## Calculated lattice parameter a and density of crystals of space group R3 that contain oxygen

Calculated values of lattice parameter a and density for 13 crystals of space group R3 that contain oxygen are collected in the table. The calculations used SevenNet-l3i5 in SevenNet. Unlike the other columns, the mean atomic mass comes from the formula, not from the calculations.

```
crystal      mean atomic mass (u)  a (Å)  density (g/cm³)
TiAl2GaO6                    26.8   4.98             4.62
Y3ScO6                       40.8   5.71             4.80
Sc3AlGa4O12                  31.6   5.15             4.97
Sc2GaInO6                    37.0   5.34             5.21
ZrTiZn2O6                    36.6   5.29             5.32
Al2GaInO6                    33.5   5.08             5.50
TiGa3O6                      35.3   5.11             5.66
LuAl3O6                      35.2   5.02             6.00
YAlIn2O6                     44.2   5.47             6.01
LaScAlBiO6                   51.6   5.71             6.32
InNi2SbO6                    45.0   5.29             6.50
BaHfFe2O6                    52.4   5.53             6.74
HfZn2SiO6                    43.3   5.14             6.83
```

A mean lattice parameter a of 5.48 Å belongs to the 4 crystals that contain scandium. For the remaining crystals it is 5.21 Å. The mean atomic mass and the lattice parameter a tend to rise together: a crystal whose mean atomic mass is higher usually has a larger lattice parameter a. Compare InNi2SbO6 with Y3ScO6: InNi2SbO6 has the higher mean atomic mass, 45.0 u against 40.8 u, and still its lattice parameter a (5.29 Å) is smaller than that of Y3ScO6 (5.71 Å).